# Comparing density of states near the Fermi level and work function in films with (11-20) faces

The table below lists the density of states near the Fermi level and work function of 16 films with (11-20) faces. All values were calculated with PBEsol in Quantum ESPRESSO 7.5.

```
crystal           crystal structure                    film  DOS within 0.2 eV of the Fermi level (states/eV per atom)  work function (eV)
MoB2(11-20)                  P6/mmm                  10.6 Å                                                       0.50                5.31
AuPt(11-20)                 WC type                  12.5 Å                                                       0.61                5.29
Ta2Nb3N5(11-20)                   –  7 Å, Ta at the surface                                                       0.55                4.54
TaN(11-20)                        –  7 Å, Ta at the surface                                                       0.54                4.48
CrSb(11-20)               NiAs type                   5.9 Å                                                       0.60                4.48
Cu4Ag3Pt(11-20)                 R3m                   5.4 Å                                                       0.39                4.47
HfTaSi2(11-20)                 R-3m                   5.5 Å                                                       0.69                4.43
FeCo5(11-20)                  P-6m2                   3.7 Å                                                       1.17                4.42
FeNi(11-20)                 WC type                   8.6 Å                                                       0.91                4.40
CoAg(11-20)                    R-3m                   5.3 Å                                                       1.18                4.38
V2AsC(11-20)               P6_3/mmc                   4.6 Å                                                       0.93                4.35
MoC(11-20)                  WC type                   8.7 Å                                                       0.45                4.34
VGaC2(11-20)                   P3m1                   8.4 Å                                                       0.38                4.18
Y2In(11-20)                P6_3/mmc                   8.0 Å                                                       1.31                3.63
Zr5Hf3Al2(11-20)                  –  8 Å, Al at the surface                                                       1.29                3.55
Ba2N(11-20)                    R-3m                   9.8 Å                                                       0.45                2.18
```

Of all the crystals in the table, MoB2(11-20) has the largest work function, at 5.31 eV, and Ba2N(11-20) has the smallest work function, at 2.18 eV. Sorting the crystals by density of states near the Fermi level does not bring any order into the work function. In this table, the two properties are not clearly related. The 3 crystals that contain nitrogen have a mean work function of 3.73 eV, while the rest have a mean of 4.40 eV.